## Table of minimum optical phonon frequency, band gap, Poisson's ratio and Debye temperature for crystals of space group Pmm2

Values of minimum optical phonon frequency, band gap, Poisson's ratio and Debye temperature for 8 crystals of space group Pmm2 are given below. They were computed with VASP using PBEsol.

| crystal | min. optical phonon at Γ (cm⁻¹) | band gap (eV) | Poisson's ratio | elastic Debye temperature (K) |
|---|---|---|---|---|
| Ag2AuPd | 67.2 | 0.00 | 0.3689 | 241 |
| CoNiPd2 | 122.2 | 0.00 | 0.3298 | 392 |
| NbMoN2 | 202.7 | 0.00 | 0.2565 | 742 |
| CuPtMo2 | 90.1 | 0.00 | 0.3615 | 343 |
| Al4SbAs3 | 65.0 | 0.73 | 0.2700 | 349 |
| Al4As3P | 84.1 | 1.19 | 0.2708 | 410 |
| Ga5InP6 | 62.8 | 1.34 | 0.2512 | 404 |
| Al2GaBN4 | 171.3 | 2.62 | 0.2508 | 892 |

The data show a general tendency for Poisson's ratio to fall as band gap rises. Al4As3P and NbMoN2 do not follow this tendency. The band gap of Al4As3P is larger (1.19 eV vs. 0.00 eV), yet its Poisson's ratio is higher than that of NbMoN2 (0.2708 vs. 0.2565). The 3 crystals that contain aluminium have a mean band gap of 1.51 eV. For the others, the mean is 0.27 eV.